**The band gap and mean nearest-neighbour distance of crystals of space group Pm-3m**

The following table holds results for 8 crystals of space group Pm-3m, namely their band gap and mean nearest-neighbour distance. These were computed with HSE06 in VASP 6.6.1. The mean atomic mass in the table is not a result of the calculations. It follows directly from the chemical formula.

```
crystal  band gap (eV)  mean atomic mass (u)  mean nearest-neighbour distance (Å)
Cs3TeF            2.95                109.07                               3.1792
BaSr3O4           3.92                 58.02                               2.6348
Ca3GeO            0.51                 41.77                               2.5572
Na3TeF            3.11                 43.11                               2.5397
Cd3SnO            0.00                 94.39                               2.5297
Sr3CdO4           1.83                 54.91                               2.5296
Ca3CdF8           7.20                 32.05                               2.3658
Mg3AsN            2.32                 32.37                               2.2729
```

The mean nearest-neighbour distance ranges from 2.2729 Å for Mg3AsN to 3.1792 Å for Cs3TeF. In this table, a higher mean atomic mass mostly goes along with a larger mean nearest-neighbour distance. Ca3GeO and Cd3SnO are one counterexample. The mean atomic mass of Cd3SnO (94.39 u) is higher than that of Ca3GeO (41.77 u), but the mean nearest-neighbour distance of Cd3SnO (2.5297 Å) is smaller than that of Ca3GeO (2.5572 Å).